Here are 12 crystals that contain oxygen with their shear modulus, elastic constant C33 and mean nearest-neighbour distance. Every value comes from a CHGNet 0.3.0 calculation run in the chgnet package.

```
crystal              shear modulus (GPa)  C33 (GPa)  mean nearest-neighbour distance (Å)
GeO2 (rutile)                      99.20     444.45                                1.899
Li2TiMoO6 (R3)                     23.99      89.59                                1.902
LiNbO3 (R-3)                       17.06      88.05                                1.961
ZrTiCoNiO6 (R3)                    39.26     144.28                                1.995
CaCoCO2 (P4/mmm)                   49.65     514.61                                2.002
K2La2V3O10 (I4/mmm)                27.69      80.99                                2.067
CaCuO2 (P4/mmm)                    45.97     131.27                                2.081
LaFe2BiO6 (R3)                     40.85     105.22                                2.087
Ba2VBiO6 (P4/mmm)                  50.83     194.75                                2.193
Ti3GeS4O (P-6m2)                   22.30     204.69                                2.220
V3GeS4O (P-6m2)                    33.12     254.72                                2.228
Sr3Zr2HfO9 (P4/mmm)                68.34     299.33                                2.257
```

Look down the table and a trend appears: crystals whose shear modulus is higher usually have an elastic constant C33 that is higher. LaFe2BiO6 and Ti3GeS4O go against this trend. LaFe2BiO6 has the higher shear modulus (40.85 GPa against 22.30 GPa), yet its elastic constant C33 is lower, at 105.22 GPa against 204.69 GPa. No crystal in the table exceeds the shear modulus of GeO2, at 99.20 GPa, and none falls below that of LiNbO3, at 17.06 GPa.